Crystals that contain calcium: mean nearest-neighbour distance, density and maximum zone-centre phonon frequency without LO shift

For 7 crystals that contain calcium the mean nearest-neighbour distance, density and maximum zone-centre phonon frequency without LO shift were computed with SevenNet-0, using SevenNet, and the results are listed below.

| crystal | structure | mean nearest-neighbour distance (Å) | density (g/cm³) | max. phonon at Γ, no LO shift (cm⁻¹) |
|---|---|---|---|---|
| BaCaZrTiO6 | P4mm | 2.0873 | 4.760 | 794 |
| CaTi2SnO6 | Fm-3m | 2.1226 | 4.830 | 818 |
| Ca2TaTlO6 | P4/mmm | 2.1664 | 6.537 | 803 |
| K2CaH4 | I4/mmm | 2.3576 | 1.467 | 1356 |
| Ca3PN | Pm-3m | 2.5488 | 2.630 | 364 |
| RbCaBr3 | cubic perovskite | 3.1072 | 3.209 | 188 |
| SrCa6Si | P4/mmm | 3.5003 | 2.026 | 174 |

On the whole, the mean nearest-neighbour distance goes down as the maximum zone-centre phonon frequency without LO shift goes up: where the maximum zone-centre phonon frequency without LO shift is higher, the mean nearest-neighbour distance is usually smaller. K2CaH4 and BaCaZrTiO6 are a case where the trend breaks. Although K2CaH4 has the higher maximum zone-centre phonon frequency without LO shift, at 1356 cm⁻¹ versus 794 cm⁻¹, its mean nearest-neighbour distance is larger, at 2.3576 Å versus 2.0873 Å. The maximum zone-centre phonon frequency without LO shift is highest for K2CaH4, with 1356 cm⁻¹, and lowest for SrCa6Si, with 174 cm⁻¹.